The table lists the volume per atom and density of 7 crystals of space group R-3m, calculated with PBE in VASP. Unlike the other columns, the mean atomic mass was derived from the chemical formula rather than from the calculations.

| crystal | mean atomic mass (u) | volume per atom (Å³) | density (g/cm³) |
|---|---|---|---|
| RbKF2 | 41 | 21.75 | 3.10 |
| Zr2Si | 70 | 21.71 | 5.37 |
| AlTlS3 | 66 | 21.54 | 5.05 |
| PdGe2 | 84 | 17.42 | 8.00 |
| KMgBe6 | 15 | 16.90 | 1.44 |
| Ta3B2N | 96 | 12.35 | 12.96 |
| Rh2C | 73 | 11.90 | 10.13 |

Crystals with a higher mean atomic mass generally had a higher density, although the trend was not strict. For PdGe2 and Rh2C, the relation was reversed: PdGe2 had the higher mean atomic mass (84 u, compared with 73 u), yet its density (8.00 g/cm³) was lower than that of Rh2C (10.13 g/cm³). Although the atoms of PdGe2 are heavier, it is the less dense of the two because they take up more room, with a volume per atom of 17.42 Å³ against 11.90 Å³ for Rh2C.